For 19 zinc-doped crystals, we calculated the distance to the site's neighbours, maximum gap near the Fermi level, change in volume per atom and substitution energy with r2SCAN, using the unnamed plane-wave code. The results are collected in the table below.

| crystal | crystal structure | defect | mean distance to neighbours (Å) | max. gap near the Fermi level (eV) | change in volume (%) | substitution energy (eV) |
|---|---|---|---|---|---|---|
| Ga2InAs2P | P3m1 | Zn-doped, cell of 24 atoms | 2.40 | 0.59 | -2.616 | 0.205 |
| GaIn3AsP3 | Cm | Zn-doped, cell of 32 atoms | 2.41 | 0.91 | -1.669 | 0.755 |
| MgHgS2 | Cm | Zn-doped, cell of 32 atoms | 2.35 | 1.42 | -0.900 | 1.393 |
| Al2InSb3 | Cm | Zn-doped, cell of 24 atoms | 2.65 | 1.04 | -0.519 | 0.684 |
| AlGaBAs3 | P3m1 | Zn-doped, cell of 54 atoms | 2.38 | 0.48 | -0.326 | 0.694 |
| Ga5InAs6 | P3m1 | Zn-doped, cell of 48 atoms | 2.45 | 0.57 | -0.319 | 0.610 |
| Ga2In6As7P | Pm | Zn-doped, cell of 32 atoms | 2.47 | 0.35 | -0.243 | 0.775 |
| GaCuSe2 | P-4m2 | Zn-doped, cell of 32 atoms | 2.45 | 0.39 | -0.200 | -0.041 |
| InAgS2 | Fdd2 | Zn-doped, −1% biaxial strain in the (110) plane, cell of 32 atoms | 2.37 | 0.73 | -0.170 | -0.136 |
| Al8SbAs7 | C2 | Zn-doped, cell of 32 atoms | 2.49 | 1.53 | -0.159 | 1.273 |
| Al2Ga4P5N | C2 | Zn-doped, cell of 36 atoms | 2.07 | 1.14 | -0.038 | 1.776 |
| LiNb3O8 | Cmcm | Zn-doped, cell of 48 atoms | 1.86 | 3.04 | 0.135 | 2.448 |
| SiO2 | P4_12_12 | Zn-doped, cell of 24 atoms | 1.87 | 4.80 | 0.347 | 9.654 |
| YGa2N3 | P3m1 | Zn-doped, cell of 24 atoms | 2.07 | 1.41 | 0.512 | 2.363 |
| Cu2O | Pn-3m | Zn-doped, cell of 48 atoms | 1.92 | 0.59 | 0.810 | 0.394 |
| Al2O3 | Pbcn | Zn-doped, cell of 40 atoms | 2.04 | 5.81 | 1.186 | 6.127 |
| Ga3InCu4O8 | P2/m | Zn-doped, cell of 32 atoms | 1.92 | 0.61 | 1.276 | 0.421 |
| Sr3LiSbO6 | R-3c | Zn-doped, cell of 44 atoms | 2.28 | 3.65 | 1.486 | 3.888 |
| AgBC4N4 | P-43m | Zn-doped, cell of 40 atoms | 1.99 | 4.37 | 4.816 | 3.208 |

The substitution energy is highest for Zn-doped SiO2 (9.654 eV) and lowest for Zn-doped InAgS2 (-0.136 eV). The substitution energy and the maximum gap near the Fermi level largely go together in this set: a higher substitution energy usually comes with a larger maximum gap near the Fermi level. One exception is given by Zn-doped Ga2In6As7P and Zn-doped InAgS2: the substitution energy is higher for Zn-doped Ga2In6As7P (0.775 eV) than for Zn-doped InAgS2 (-0.136 eV), while the maximum gap near the Fermi level is smaller for Zn-doped Ga2In6As7P (0.35 eV) than for Zn-doped InAgS2 (0.73 eV). The mean substitution energy is 3.822 eV among the 6 entries that contain oxygen and 1.043 eV among those that do not. All defects are neutral, and their energies refer to atoms exchanged with the pure elements.